# Table of volume per atom and density for crystals that contain tantalum

The volume per atom and density in this table rest on calculations with PET-OMAD-S in UPET 0.3.1 and cover 9 crystals that contain tantalum. The calculations do not produce the mean atomic mass. The formula alone determines it.

```
crystal,structure,volume per atom (Å³),mean atomic mass (u),density (g/cm³)
TaAs,WC type,17.1,127.9,12.45
TaAlCo2,P4/mmm,12.5,81.4,10.85
ZrTaC2,P-3m1,11.7,74.0,10.46
TaNb5N6,Pmm2,10.7,60.8,9.47
TaNb5N6,P-6m2,10.7,60.8,9.47
TaCr5N6,P-6m2,8.4,43.7,8.68
Ti2TaNbC4,R3m,10.4,52.2,8.30
TaNbO5,I4mm,18.8,50.6,4.46
Li2TaVS6,R3,17.6,43.8,4.13
```

Of all entries, TaNbO5 has the largest volume per atom (18.8 Å³) and TaCr5N6 the smallest volume per atom (8.4 Å³). No clear pattern connects the volumes per atom in this table with the mean atomic masses. Averaged over the 3 crystals that contain nitrogen, the volume per atom is 9.9 Å³. The remaining crystals average 14.7 Å³.